Here are band gap, density and volume per atom for 8 crystals of space group Pmm2. None of these are measured. They were calculated with HSE06 in the unnamed plane-wave code. Mean atomic mass comes from the formula alone. No calculation is needed.

| crystal | mean atomic mass (u) | band gap (eV) | density (g/cm³) | volume per atom (Å³) |
|---|---|---|---|---|
| HfTi2VN4 | 47.6 | 0.00 | 8.169 | 9.685 |
| Al2In2P3N | 48.8 | 0.82 | 4.078 | 19.879 |
| HfTi2MoN4 | 53.3 | 0.00 | 8.850 | 9.996 |
| Zn4SeS3 | 54.6 | 2.88 | 4.374 | 20.720 |
| TaMoC2 | 75.2 | 0.00 | 11.621 | 10.749 |
| Cd4SeS3 | 78.1 | 1.84 | 4.928 | 26.320 |
| Hg4SeS3 | 122.2 | 0.19 | 7.580 | 26.769 |
| Pb6Te3Se2S | 151.3 | 0.81 | 7.919 | 31.733 |

In the series Zn4SeS3 2.88 eV, Cd4SeS3 1.84 eV, Hg4SeS3 0.19 eV, one element moves down its group. The band gap falls steadily. Crystals with a higher density mostly have a smaller band gap. Compare Zn4SeS3 with Al2In2P3N. Zn4SeS3 has the higher density: 4.374 g/cm³ against 4.078 g/cm³. Its band gap is larger, though: 2.88 eV against 0.82 eV. Split the table in two. The 4 crystals that contain sulfur have a mean band gap of 1.43 eV. The rest have a mean of 0.20 eV.